### Table of band gap, electron affinity and ionisation energy for films with (100) faces that contain oxygen

This table gathers calculated band gap, electron affinity and ionisation energy for 12 films with (100) faces that contain oxygen. The calculations were done in VASP with LDA. The geometries were not relaxed in this step, but earlier with PBEsol.

```
crystal         crystal structure    film  band gap (eV)  electron affinity (eV)  ionisation energy (eV)
IrWO4(100)                P-42_1m   9.2 Å           0.22                    5.46                     5.7
HfSnO4(100)                  Cmmm  10.2 Å           1.09                    6.53                     7.6
SnO2(100)                  rutile  11.9 Å           1.48                    6.86                     8.3
TiO2(100)                P4_2/mnm  11.5 Å           2.02                    5.91                     7.9
AlNO4(100)                   P2_1   7.8 Å           2.14                    6.15                     8.3
Li2SnO3(100)               Cmc2_1  15.1 Å           2.16                    4.35                     6.5
LaNbSi2O8(100)              I-4m2  10.3 Å           2.47                    4.79                     7.3
AlGaO3(100)                  C2/m  11.7 Å           3.08                    4.06                     7.1
La2AlGaO6(100)               I4/m  10.8 Å           3.24                    3.27                     6.5
ZrO2(100)                P4_2/nmc   3.6 Å           3.48                    2.98                     6.5
TaAlO4(100)                  C2/m  17.4 Å           3.64                    4.30                     7.9
BaCaZr2O6(100)               Imm2  11.7 Å           3.78                    2.03                     5.8
```

As a rule of thumb for this table, the electron affinity is smaller in crystals whose band gap is larger. The tendency does not hold everywhere. Compare SnO2(100) and IrWO4(100): the band gap is 1.48 eV for SnO2(100) and 0.22 eV for IrWO4(100), while the electron affinity is 6.86 eV for SnO2(100) and 5.46 eV for IrWO4(100), so the electron affinity of SnO2(100) is larger. We find a further case in TaAlO4(100) and La2AlGaO6(100). With 3.64 eV, the band gap of TaAlO4(100) is larger than the 3.24 eV of La2AlGaO6(100), yet the electron affinity of TaAlO4(100), 4.30 eV, is larger than that of La2AlGaO6(100), 3.27 eV. Taking only the 3 crystals that contain tin, we get a mean band gap of 1.58 eV. The other crystals give 2.67 eV.